For 7 crystals of four elements, minimum direct gap, effective hole mass, density and volume per atom were calculated with PBEsol+U using SIESTA and are tabulated below.

```
crystal,structure,minimum direct gap (eV),hole mass (mₑ),density (g/cm³),volume per atom (Å³)
LiLaV2O7,I-4m2,0.981,1.3,4.6,11.7
Ti2SnPb3O9,Cmmm,2.542,0.5,8.5,12.8
GaIn2Cu3O6,P-3m1,1.188,2.6,6.3,13.0
ZrTi2Pb3O9,Cmmm,2.413,0.5,8.1,13.0
TiSnPb2O6,R3m,2.493,0.7,8.5,13.1
HfTiPb2O6,P4mm,2.259,0.5,9.2,13.2
TiSnPb2O6,P4mm,2.150,0.7,8.5,13.3
```

Volume per atom and density tend to rise together. The trend does not hold for GaIn2Cu3O6 and Ti2SnPb3O9. GaIn2Cu3O6 has the larger volume per atom, 13.0 Å³ against 12.8 Å³, but its density is lower, 6.3 g/cm³ against 8.5 g/cm³.

Density is the mean atomic mass divided by the volume per atom. With mass in u and volume in Å³, the quotient times 1.6605 gives g/cm³. Of all entries, TiSnPb2O6 (P4mm) has the largest volume per atom and LiLaV2O7 the smallest volume per atom, at 13.3 Å³ and 11.7 Å³.